For 13 crystals of space group C2/c, the density, formation energy and volume per atom given below were calculated with SevenNet-l3i5 using SevenNet 0.13.0.

| crystal | density (g/cm³) | formation energy (eV/atom) | volume per atom (Å³) |
|---|---|---|---|
| YTaO4 | 7.31 | -3.2517 | 12.6 |
| LaYSi2O7 | 4.20 | -3.1918 | 14.2 |
| CaMgSi2O6 | 3.15 | -2.9256 | 11.4 |
| Hf2N2O | 10.55 | -2.2170 | 12.6 |
| CaGe2O5 | 4.64 | -2.0729 | 11.9 |
| Ca2In2O5 | 5.07 | -2.0431 | 14.2 |
| Zr2HfN3 | 9.25 | -1.7487 | 12.1 |
| Zr2CN | 6.78 | -1.3421 | 12.8 |
| YTaS4 | 5.00 | -1.3388 | 22.0 |
| AlAuO3 | 7.60 | -1.3018 | 11.9 |
| YTaSe4 | 6.38 | -1.0944 | 25.4 |
| LiAuO2 | 7.22 | -0.8285 | 13.6 |
| NiP2 | 4.51 | -0.3917 | 14.8 |

Knowing the density of a crystal in this table says little about its volume per atom. In g/cm³, density is 1.6605 times the mean atomic mass in u divided by the volume per atom in Å³.